A survey of crystals that contain aluminium: computed volume per atom, maximum atomic spin moment and density of states near the Fermi level

Calculations with VASP 6.6.1 at the PBEsol level supply the volume per atom, maximum atomic spin moment and density of states near the Fermi level of the 6 crystals that contain aluminium assembled in the table.

| crystal | structure | volume per atom (Å³) | max. spin moment of an atom (μB) | DOS within 0.2 eV of the Fermi level (states/eV per atom) |
|---|---|---|---|---|
| AlCoRu | Cmcm | 12.504 | 1.5 | 0.950 |
| AlCo2Ni | P2_1/m | 11.077 | 1.3 | 0.890 |
| AlCoNi6 | P4/mmm | 10.650 | 1.8 | 1.160 |
| AlCoRuSn | P4mm | 13.901 | 0.4 | 0.406 |
| DyAl | CsCl type | 22.532 | 4.6 | 4.847 |
| Al2Co5 | R-3m | 11.092 | 1.6 | 1.281 |

On the whole, the maximum atomic spin moment and the density of states near the Fermi level rise together: where the maximum atomic spin moment is larger, the density of states near the Fermi level is usually higher too. One pair that goes against it is AlCoNi6 and Al2Co5. Although AlCoNi6 has the larger maximum atomic spin moment, 1.8 μB compared with 1.6 μB, its density of states near the Fermi level of 1.160 states/eV per atom is lower than the 1.281 states/eV per atom of Al2Co5. AlCoRuSn has the lowest density of states near the Fermi level in the table, 0.406 states/eV per atom, whereas that of DyAl, 4.847 states/eV per atom, is the highest.